Calculations with PET-MAD-S 1.6+D3(BJ) in UPET provided the defect formation energy, outward shift of the neighbours and maximum shift of a host atom of the 9 point defects in crystals that contain cadmium collected in the following table.

```
crystal,crystal structure,defect,defect formation energy (eV),mean outward shift of neighbours (Å),max. shift of a host atom (Å)
CdS,R3m,"S vacancy, −0.75% biaxial strain in the (111) plane, cell of 31 atoms",1.252,-0.33,0.618
CdHg3Te4,R3m,"Hg vacancy (site 1 of 3), cell of 31 atoms",1.494,-0.29,0.309
Cd4Hg2Se5S,Cm,"Cd vacancy (site 1 of 4), cell of 35 atoms",3.067,-0.28,0.331
Zn5CdTe6,Cm,"Te vacancy (site 3 of 6), cell of 23 atoms",3.705,-0.08,1.151
ZnCdSeS,P3m1,"S vacancy, cell of 35 atoms",3.585,-0.02,0.928
CdHgI4,P-4m2,"Hg-on-Cd antisite, cell of 24 atoms",1.024,0.02,0.027
CdHgSeS,P3m1,"Se-on-Hg antisite, cell of 36 atoms",1.913,0.09,0.125
ZnCd2HgTe4,P3m1,"Cd-on-Zn antisite, cell of 32 atoms",-0.098,0.12,0.129
Cd5HgTe6,P3m1,"Te-on-Cd antisite (site 2 of 5), cell of 36 atoms",2.505,0.15,0.352
```

Crystals with a higher defect formation energy generally have a larger maximum shift of a host atom as well, although the relation is not strict. A counterexample is provided by the Cd vacancy in Cd4Hg2Se5S and the S vacancy in CdS. With a defect formation energy of 3.067 eV, the Cd vacancy in Cd4Hg2Se5S exceeds the 1.252 eV of the S vacancy in CdS in this respect, yet its maximum shift of a host atom is smaller: 0.331 Å, as opposed to 0.618 Å for the S vacancy in CdS.